Computed outward shift of the neighbours, maximum shift of a host atom and gap between filled and empty levels of selected point defects in crystals that contain selenium

For 12 point defects in crystals that contain selenium, outward shift of the neighbours, maximum shift of a host atom and gap between filled and empty levels were computed at the PBE level using GPAW and are summarized in the table.

| crystal | crystal structure | defect | mean outward shift of neighbours (Å) | max. shift of a host atom (Å) | gap between filled and empty levels (eV) |
|---|---|---|---|---|---|
| SnSe | rock salt | Sn-on-Se antisite, cell of 32 atoms | 0.04 | 0.04 | 0.0 |
| CdSe | zinc blende | Cd vacancy, cell of 31 atoms | -0.16 | 0.16 | 0.0 |
| AlInCu2Se4 | I-4 | Cu vacancy (site 2 of 2), cell of 31 atoms | -0.09 | 0.09 | 0.0 |
| TaCu3Se4 | P-43m | Cu-on-Ta antisite, cell of 32 atoms | -0.04 | 0.06 | 0.0 |
| PbSe | rock salt | Pb vacancy, cell of 31 atoms | 0.05 | 0.07 | 0.0 |
| Li4PbSe2I2 | P4/mmm | Pb-on-I antisite (8-fold site), cell of 36 atoms | 0.06 | 0.06 | 0.0 |
| GeSeS | – | S-on-Se antisite, sheet, cell of 36 atoms | -0.02 | 0.04 | 0.2 |
| Zn2TeSe | P3m1 | Te vacancy (site 2 of 3), cell of 35 atoms | -0.13 | 0.84 | 0.7 |
| GeAsSe | – | Ge vacancy (site 2 of 2), sheet, cell of 23 atoms | -0.59 | 2.13 | 0.8 |
| Sn4SeS7 | R3m | S-on-Sn antisite (next to 6 S), cell of 24 atoms | -0.11 | 0.13 | 1.0 |
| Zn2SeS | P3m1 | S vacancy (site 3 of 3), cell of 35 atoms | -0.06 | 0.78 | 1.4 |
| Mo3Se2S4 | – | S-on-Se antisite, sheet, cell of 36 atoms | -0.01 | 0.05 | 1.6 |

The data show a general trend of maximum shift of a host atom falling with increasing outward shift of the neighbours. For the Pb vacancy in PbSe and the S-on-Se antisite in GeSeS the trend does not hold: the Pb vacancy in PbSe has the larger outward shift of the neighbours (0.05 Å, -0.02 Å for the S-on-Se antisite in GeSeS), and its maximum shift of a host atom of 0.07 Å is larger than the 0.04 Å of the S-on-Se antisite in GeSeS.